With CP2K, the minimum direct gaps were computed at the LDA level for 15 crystals that contain silicon, which are collected in the following table. Prior to these calculations, all structures were relaxed with PBEsol. The mean atomic mass listed in the table follows from the formula of each crystal rather than from the computed results.

| crystal | mean atomic mass (u) | minimum direct gap (eV) |
|---|---|---|
| Na4TiSiF12 (R-3m) | 22.0 | 4.935 |
| SiGeO4 (P2_1) | 27.5 | 3.923 |
| Si2GeN4 (P1) | 26.4 | 3.886 |
| Si3Ge3N8 (Pm) | 29.6 | 3.648 |
| Sc2AlGaSiO8 (Cm) | 26.4 | 3.637 |
| SiGeO4 (Cmmm) | 27.5 | 2.965 |
| ZnSiN2 (R-3m) | 30.4 | 2.713 |
| Si3GeSn2N8 (Pm) | 36.2 | 2.186 |
| Si7SnC8 (Pm) | 25.7 | 1.710 |
| MgSiAs2 (I-42d) | 50.6 | 1.380 |
| Zn3In2Si3N8 (Pm) | 38.9 | 0.778 |
| SiGe (C2/m) | 50.4 | 0.731 |
| ZnCoSiO4 (Imma) | 30.9 | 0.449 |
| Si7Ge (P-43m) | 33.7 | 0.380 |
| Al2Fe3Si3 (P-1) | 38.2 | 0.195 |

For most crystals in the table, a larger minimum direct gap is accompanied by a lower mean atomic mass. One deviation is found for Si3Ge3N8 and Si7SnC8. The minimum direct gap is 3.648 eV for Si3Ge3N8 and 1.710 eV for Si7SnC8, while the mean atomic mass is 29.6 u and 25.7 u, so the mean atomic mass of Si3Ge3N8 is higher despite its larger minimum direct gap. An additional exception is observed when MgSiAs2 is compared with Si7Ge. The minimum direct gap of MgSiAs2 is larger (1.380 eV against 0.380 eV), whereas its mean atomic mass (50.6 u) is higher than that of Si7Ge (33.7 u). Among the listed crystals, the minimum direct gap of Na4TiSiF12 is largest and that of Al2Fe3Si3 is smallest, with 4.935 eV and 0.195 eV respectively.